### Values of density of states near the Fermi level and work function for a set of films with (0001) faces

Below are the density of states near the Fermi level and work function of 10 films with (0001) faces, all calculated with r2SCAN in VASP. Before these calculations, I relaxed the structures with PBEsol.

```
crystal,crystal structure,film,DOS within 0.2 eV of the Fermi level (states/eV per atom),work function (eV)
CoNi2(0001),–,"12 Å, Co at the surface",1.255,5.194
AgAuPd(0001),–,"14 Å, Pd at the surface",0.422,5.161
Zr3N2(0001),R-3c,10.4 Å,0.666,4.521
Zr(0001),hcp,10.2 Å,1.436,4.310
TaGe2(0001),P6_222,4.5 Å,0.515,4.234
Lu3Hf2(0001),–,"13 Å, Hf at the surface",2.001,4.146
Li2Ag(0001),–,"15 Å, Ag at the surface",0.356,3.894
YAl3(0001),P6_3/mmc,9.1 Å,0.625,3.866
BaSn3(0001),–,"8 Å, Sn at the surface",0.634,3.620
La(0001),P6_3/mmc,14.7 Å,1.380,3.246
```

Of all the crystals here, CoNi2(0001) has the largest work function (5.194 eV) and La(0001) the smallest (3.246 eV). Between the work function and the density of states near the Fermi level there is no clear connection in these results. Zr(0001) and TaGe2(0001) have nearly the same work function (4.310 eV and 4.234 eV), but clearly different values of the density of states near the Fermi level: 1.436 states/eV per atom against 0.515 states/eV per atom.